## Computed band gaps of crystals of space group P4/mmm

The table lists the band gaps of 10 crystals of space group P4/mmm, which we calculate with PBE0@PBE in GPAW 26.7.0. The crystal structures stem from an earlier r2SCAN relaxation. The formula alone fixes the mean atomic mass, so the calculations do not affect it.

| crystal | band gap (eV) | mean atomic mass (u) |
|---|---|---|
| ZnCd2Br4F2 | 3.2 | 72 |
| K2PdF4 | 4.0 | 37 |
| K2PdCl4 | 3.8 | 47 |
| SrMgO2 | 4.1 | 36 |
| CsLaSn2O6 | 3.3 | 61 |
| BaSn2PbO6 | 3.6 | 68 |
| CsSnIBrCl | 1.4 | 99 |
| KLaHf2O6 | 6.0 | 63 |
| Ba4Sn5PbO15 | 3.3 | 64 |
| Li2ClF | 8.7 | 17 |

Where the band gap is larger, the mean atomic mass is usually lower. An exception is KLaHf2O6, whose band gap of 6.0 eV is larger than that of K2PdF4 (4.0 eV), while its mean atomic mass, 63 u, is higher than that of K2PdF4, 37 u. The band gap reaches its maximum for Li2ClF (8.7 eV) and its minimum for CsSnIBrCl (1.4 eV).